For 8 crystals that contain antimony, the table gives the volume per atom, band gap and density as PBEsol+D3 calculations in GPAW 26.7.0 yield them. The mean atomic mass in the table follows from the formula and not from the calculations.

| crystal | volume per atom (Å³) | band gap (eV) | density (g/cm³) | mean atomic mass (u) |
|---|---|---|---|---|
| AlSb (zinc blende) | 28.7 | 1.1 | 4.30 | 74.37 |
| GaSb (zinc blende) | 28.1 | 0.2 | 5.66 | 95.74 |
| Ga4Sb3As (Amm2) | 26.7 | 0.0 | 5.59 | 89.89 |
| Al3Sb2As (P3m1) | 26.6 | 0.5 | 4.15 | 66.56 |
| Al3SbAs2 (P3m1) | 24.5 | 0.7 | 3.97 | 58.76 |
| CuSbCl4 (P2/m) | 22.5 | 0.9 | 4.02 | 54.52 |
| Ga4SbP3 (P-43m) | 22.1 | 0.4 | 4.64 | 61.70 |
| Na3SbS4 (I-43m) | 21.9 | 1.9 | 3.03 | 39.87 |

The band gap and the density mostly move in opposite directions in this table. Compare AlSb with Al3SbAs2: the band gap of AlSb, 1.1 eV, exceeds that of Al3SbAs2, 0.7 eV, yet the density of AlSb, 4.30 g/cm³, is higher than the 3.97 g/cm³ of Al3SbAs2. Averaged over the 3 crystals that contain gallium, the band gap comes to 0.2 eV, compared with 1.0 eV for the rest. The band gap ranges from 0.0 eV for Ga4Sb3As to 1.9 eV for Na3SbS4.